Calculated gap between filled and empty levels and maximum atomic spin moment of nitrogen-doped crystals

For 10 nitrogen-doped crystals, the table shows gap between filled and empty levels and maximum atomic spin moment. These are results of r2SCAN+D3(BJ)-ATM calculations run in the unnamed code. Crystal structures were relaxed with r2SCAN before these calculations.

```
crystal     crystal structure                     defect  gap between filled and empty levels (eV)  max. spin moment of an atom (μB)
TiSiC2                   P3m1  N-doped, cell of 48 atoms                                      0.00                               0.1
Sc2AlGaO6                  Cm  N-doped, cell of 40 atoms                                      1.21                               0.5
Na4SeSO8                 F222  N-doped, cell of 28 atoms                                      1.66                               0.6
MgZnGe2O6                  R3  N-doped, cell of 40 atoms                                      1.83                               0.6
Zr2HfTiO8                  P2  N-doped, cell of 48 atoms                                      1.46                               0.6
TaNbO5                     Pm  N-doped, cell of 28 atoms                                      1.31                               0.6
ZrO2                   Pca2_1  N-doped, cell of 24 atoms                                      1.66                               0.6
In5AgSe4S4              P-42m  N-doped, cell of 28 atoms                                      0.37                               0.7
Ba3SrTa2O9             P6_3/m  N-doped, cell of 30 atoms                                      1.19                               0.7
CdSnO3                    R-3  N-doped, cell of 40 atoms                                      1.32                               0.7
```

No clear pattern links the maximum atomic spin moment to the gap between filled and empty levels among these crystals. Of the crystals listed, N-doped MgZnGe2O6 has the largest gap between filled and empty levels (1.83 eV). The smallest belongs to N-doped TiSiC2 (0.00 eV).